## Crystals of space group Cm that contain nitrogen: calculated band gap and formation energy

Using Quantum ESPRESSO at the rev-vdW-DF2 level, we have calculated the band gap and formation energy of 18 crystals of space group Cm that contain nitrogen. The results are collected in the table below. The mean atomic mass requires no calculation, as it is fixed by the chemical formula. Calculations of this sort leave open whether every crystal here can be made, and some remain purely theoretical.

| crystal | band gap (eV) | mean atomic mass (u) | formation energy (eV/atom) |
|---|---|---|---|
| AlGa3Sb2N2 | 0.00 | 63 | −0.08 |
| AlBSbN | 0.00 | 43 | −0.17 |
| AlIn3B2N6 | 0.00 | 40 | −0.24 |
| InBN2 | 0.00 | 38 | −0.13 |
| Al3InB2N6 | 1.00 | 25 | −0.77 |
| GaB2PN2 | 1.02 | 25 | −0.38 |
| InB5P2N4 | 0.00 | 24 | −0.21 |
| YAl3B2N6 | 0.96 | 23 | −0.99 |
| Sc3AlB2N6 | 1.71 | 22 | −1.19 |
| B5SbN6 | 2.78 | 22 | −0.94 |
| B6SbN5 | 0.00 | 21 | −0.72 |
| Al3GaB2N6 | 1.99 | 21 | −0.89 |
| ScBN2 | 1.11 | 21 | −1.24 |
| AlBPN | 0.00 | 21 | −0.43 |
| GaB5P2N4 | 0.75 | 20 | −0.35 |
| Al2B3PN4 | 0.36 | 17 | −0.78 |
| B3PN2 | 0.83 | 15 | −0.69 |
| B6PN5 | 0.00 | 14 | −0.89 |

The band gap and the formation energy broadly move in opposite directions: where the former is larger, the latter is usually lower. GaB2PN2 and B6PN5 run counter to this tendency. The band gap of GaB2PN2 (1.02 eV) exceeds that of B6PN5 (0.00 eV), whereas the formation energy of GaB2PN2 (−0.38 eV/atom) is higher than that of B6PN5 (−0.89 eV/atom).